The distance to the site's neighbours and change in volume per atom shown below for 8 point defects in crystals that contain arsenic were calculated with MS2, with every run done in VASP 6.6.1.

```
crystal   crystal structure                                           defect  mean distance to neighbours (Å)  change in volume (%)
In6Sb5As              P-4m2                       Cd-doped, cell of 24 atoms                            2.783                -0.539
Li7VAs4                C2/c                       Te-doped, cell of 24 atoms                            2.747                 3.636
Ga2SbAs               P-4m2  25% Sn, +2.4% biaxial strain in the (001) plane                            2.592                -0.040
Ga4As3P                 R3m                       Sn-doped, cell of 32 atoms                            2.565                 1.401
NiAs2                  Pnnm                                           25% Al                            2.523                 5.917
Ga2AsN                  R3m                        S-doped, cell of 28 atoms                            2.521                 5.038
GaAs               wurtzite                                           25% Fe                            2.417                -2.205
InBAsP                 P3m1                       Sn-doped, cell of 36 atoms                            2.370                 0.617
```

We see no consistent pattern linking change in volume per atom to distance to the site's neighbours among these crystals. Of all the crystals in the table, NiAs2 with 25% Al has the largest change in volume per atom (5.917 %) and GaAs with 25% Fe has the smallest change in volume per atom (-2.205 %).